Crystals that contain aluminium: densities of states near the Fermi level

This table gives calculated values of the densities of states near the Fermi level for 9 crystals that contain aluminium. The calculations used PBE+D3(BJ) as implemented in CP2K. The mean atomic mass in the table is not a result of the calculations but follows directly from the chemical formula.

| crystal | structure | DOS within 0.2 eV of the Fermi level (states/eV per atom) | mean atomic mass (u) |
|---|---|---|---|
| AlAs | rock salt | 0.389 | 51 |
| Al3Ag | C2/m | 0.335 | 47 |
| Al3GaCu2 | Pmmm | 0.303 | 46 |
| AlBSbN | Pmm2 | 0.240 | 43 |
| Al4As2PN | Pmm2 | 0.199 | 38 |
| AlBAsN | Pmm2 | 0.203 | 32 |
| AlB3AsN3 | P3m1 | 0.107 | 22 |
| AlBPN | Pmm2 | 0.145 | 21 |
| AlB3PN3 | P3m1 | 0.092 | 17 |

There is a tendency for a higher mean atomic mass to go with a higher density of states near the Fermi level. Al4As2PN and AlBAsN go against this tendency. The mean atomic mass of Al4As2PN is higher (38 u against 32 u), while its density of states near the Fermi level is lower: 0.199 states/eV per atom against 0.203 states/eV per atom. Grouping the table shows a mean density of states near the Fermi level of 0.164 states/eV per atom among the 6 crystals that contain nitrogen and of 0.342 states/eV per atom among the remainder. The highest density of states near the Fermi level in the table belongs to AlAs (0.389 states/eV per atom), the lowest to AlB3PN3 (0.092 states/eV per atom).